### Crystals of three elements: minimum direct gap and effective hole mass

Calculated with optB88-vdW in SIESTA 5.4.2: minimum direct gap and effective hole mass for 13 crystals of three elements. Geometries come from an earlier relaxation with PBE.

| crystal | structure | minimum direct gap (eV) | hole mass (mₑ) |
|---|---|---|---|
| AlInP2 | P3m1 | 1.3 | 0.28 |
| GaAlP2 | P3m1 | 1.7 | 0.31 |
| PbTiO3 | cubic perovskite | 1.7 | 0.45 |
| Sc4In3N7 | C2/m | 1.7 | 0.47 |
| Si2SnC3 | P3m1 | 2.6 | 0.50 |
| Sc4InN5 | C2/m | 1.4 | 0.51 |
| Li4AgBr5 | I4/mmm | 3.5 | 0.53 |
| LiGaS2 | I-42d | 2.8 | 0.57 |
| ZnSiN2 | R3m | 0.8 | 0.58 |
| Nb3Al3N8 | R-3m | 1.0 | 0.59 |
| Al5GaN6 | P31m | 3.8 | 0.62 |
| Ta3Al3N8 | R-3m | 1.6 | 0.66 |
| LiInS2 | R3m | 0.6 | 0.77 |

Of all entries, Al5GaN6 has the largest minimum direct gap, 3.8 eV, and LiInS2 the smallest minimum direct gap, 0.6 eV. Effective hole mass and minimum direct gap are not clearly related here. Mean minimum direct gap: 2.8 eV for the 3 crystals that contain gallium, 1.6 eV for the others. LiGaS2 and ZnSiN2 differ little in effective hole mass, 0.57 mₑ against 0.58 mₑ, yet clearly in minimum direct gap, 2.8 eV against 0.8 eV.